The table lists the maximum gap near the Fermi level, defect formation energy, maximum shift of a host atom and outward shift of the neighbours of 10 point defects in crystals that contain tin. All values were calculated with rev-vdW-DF2 in VASP.

```
crystal     crystal structure                                                                         defect  max. gap near the Fermi level (eV)  defect formation energy (eV)  max. shift of a host atom (Å)  mean outward shift of neighbours (Å)
GeSnO2                 P4/nmm  Ge-on-Sn antisite, −0.75% biaxial strain in the (001) plane, cell of 32 atoms                                0.90                           0.4                            0.1                                -0.062
ZnSnSeS                   R3m                                             Se-on-S antisite, cell of 28 atoms                                0.78                           0.4                            0.1                                 0.075
PtSnSe2S2                P3m1                                            Pt-on-Sn antisite, cell of 24 atoms                                0.57                          -0.5                            0.2                                -0.166
Ge2SnTe2Se               P3m1                                    Ge vacancy (next to 6 Te), cell of 23 atoms                                0.52                           0.6                            0.4                                -0.042
BaSnF4                 P4/nmm                                     F vacancy (next to 1 Sn), cell of 23 atoms                                2.99                           5.3                            0.5                                 0.457
Mg2CdSnO4                  Pm                      O vacancy (next to 1 Cd, 1 Mg and 2 Sn), cell of 31 atoms                                0.50                           3.3                            0.5                                -0.089
GeSnTeS                   R3m                                                   Te vacancy, cell of 27 atoms                                0.40                           2.0                            0.6                                -0.048
Sn2SeS3                    Cm                                     Se vacancy (site 2 of 2), cell of 23 atoms                                0.53                           1.3                            0.7                                 0.015
HfSnSe4                 P-3m1                                                   Sn vacancy, cell of 23 atoms                                0.27                           2.7                            1.0                                -0.071
GeSn3Se4S4              P-3m1                            Sn vacancy (next to 3 S and 3 Se), cell of 35 atoms                                0.28                           2.0                            2.8                                -0.239
```

In most pairs of crystals, the one with the larger maximum gap near the Fermi level had the smaller maximum shift of a host atom. The F vacancy in BaSnF4 and the Pt-on-Sn antisite in PtSnSe2S2 did not fit this. The maximum gap near the Fermi level of the F vacancy in BaSnF4 was larger (2.99 eV against 0.57 eV), but its maximum shift of a host atom, 0.5 Å, was larger than the 0.2 Å of the Pt-on-Sn antisite in PtSnSe2S2. Likewise, the Se vacancy in Sn2SeS3 had a larger maximum gap near the Fermi level than the O vacancy in Mg2CdSnO4, 0.53 eV compared with 0.50 eV. Its maximum shift of a host atom, at 0.7 Å, was nevertheless larger than the 0.5 Å recorded for the O vacancy in Mg2CdSnO4. The mean maximum gap near the Fermi level was 0.49 eV for the 6 crystals that contain selenium and 1.20 eV for the rest.